Here we collect 8 crystals that contain nitrogen together with their mean nearest-neighbour distance, maximum zone-centre phonon frequency without LO shift and longitudinal speed of sound. Every value was calculated with SevenNet-l3i5, using SevenNet 0.13.0.

| crystal | structure | mean nearest-neighbour distance (Å) | max. phonon at Γ, no LO shift (cm⁻¹) | longitudinal speed of sound (km/s) |
|---|---|---|---|---|
| Hf4CrN5 | I4/m | 2.2354 | 456 | 5.4 |
| TaPbNO2 | P4/mmm | 2.2018 | 541 | 5.6 |
| VCo3N | Pm-3m | 2.0081 | 586 | 6.2 |
| Hf2Cr3CN4 | R-3m | 2.1472 | 715 | 6.6 |
| VWCN | P3m1 | 2.1262 | 748 | 6.9 |
| AlGaInN3 | P2_1 | 1.9606 | 671 | 6.9 |
| Si2Ge3SnN8 | Pm | 1.8105 | 912 | 7.0 |
| YSc4AlN6 | C2/m | 2.2085 | 677 | 8.8 |

On the whole, the longitudinal speed of sound is higher where the maximum zone-centre phonon frequency without LO shift is higher, although this is a tendency and not a strict rule. VWCN and YSc4AlN6 go against this. Although VWCN has the higher maximum zone-centre phonon frequency without LO shift of the two (748 cm⁻¹ and 677 cm⁻¹), its longitudinal speed of sound of 6.9 km/s is lower than the 8.8 km/s of YSc4AlN6. Take AlGaInN3 and YSc4AlN6: their maximum zone-centre phonon frequencies without LO shift (671 cm⁻¹ and 677 cm⁻¹) are close, while their longitudinal speeds of sound (6.9 km/s and 8.8 km/s) are clearly apart. The longitudinal speed of sound is highest for YSc4AlN6, at 8.8 km/s, and lowest for Hf4CrN5, at 5.4 km/s.